### Elastic constant C11, formation energy and density of crystals that contain potassium

Listed below are 13 crystals that contain potassium with their elastic constant C11, formation energy and density, as obtained from PET-MAD-S 1.6 calculations in UPET.

```
crystal,C11 (GPa),formation energy (eV/atom),density (g/cm³)
KLuF4 (R-3m),111.35,-3.97,5.3
KGaHg2 (F-43m),28.39,-0.01,8.1
KBr2Cl (P4/mmm),20.14,-1.20,2.5
KAgF2 (P-3m1),55.91,-1.98,4.6
KTlCl2 (P-3m1),28.26,-1.71,4.0
K2AgI3 (P-3m1),20.76,-1.33,4.1
K2HgSiSe4 (I-4),43.05,-0.91,4.3
KLaTe2 (R-3m),49.80,-1.80,4.6
K2WCl6 (Fm-3m),12.01,-1.57,3.4
K6NbAsSe8 (R3),23.01,-1.16,3.3
K4HgAs2 (R-3m),26.62,-0.58,3.2
KIn2TlC2 (P-6m2),125.08,0.75,6.3
KPb2PCl2 (P-6m2),46.27,-1.09,5.3
```

Among the listed crystals, the elastic constant C11 of KIn2TlC2 is highest and that of K2WCl6 is lowest, with 125.08 GPa and 12.01 GPa respectively. A tendency is seen for the elastic constant C11 to be higher where the density is higher. Against this tendency, the elastic constant C11 of KGaHg2 (28.39 GPa) is lower than that of KAgF2 (55.91 GPa), even though the density of KGaHg2 (8.1 g/cm³) is higher than that of KAgF2 (4.6 g/cm³). A further exception is found for K2AgI3 and K4HgAs2: the density of K2AgI3 is higher (4.1 g/cm³ against 3.2 g/cm³), yet its elastic constant C11 is lower (20.76 GPa against 26.62 GPa).